### On the elastic constant C12, formation energy and elastic constant C11 of crystals that contain iodine

This section records the elastic constant C12, formation energy and elastic constant C11 calculated for 12 crystals that contain iodine. All values came from PET-OMAD-S calculations carried out in UPET.

| crystal | structure | C12 (GPa) | formation energy (eV/atom) | C11 (GPa) |
|---|---|---|---|---|
| Ag2HgI4 | P-42m | 9.8 | -0.375 | 16 |
| Cs2AgSbI6 | P4/mmm | 10.7 | -0.921 | 43 |
| Mg2PI | R-3m | 28.4 | -0.831 | 104 |
| ScSnSe2I | I-4m2 | 40.8 | -0.880 | 45 |
| CsI | rock salt | 2.6 | -1.667 | 22 |
| Sn2SbI | P-6m2 | 21.1 | -0.201 | 45 |
| Ca2AsI | R-3m | 17.8 | -1.489 | 65 |
| CsSr2AsI2 | P-6m2 | 17.2 | -1.450 | 33 |
| LaSc2S4I | P4/mmm | 53.9 | -1.727 | 78 |
| Na3SI | Pm-3m | 6.7 | -1.150 | 48 |
| LiAlPI | R3m | 26.5 | -0.173 | 39 |
| Na5ICl4 | P4/mmm | 19.6 | -1.560 | 30 |

No clear relation between the formation energy and the elastic constant C12 was apparent in this table.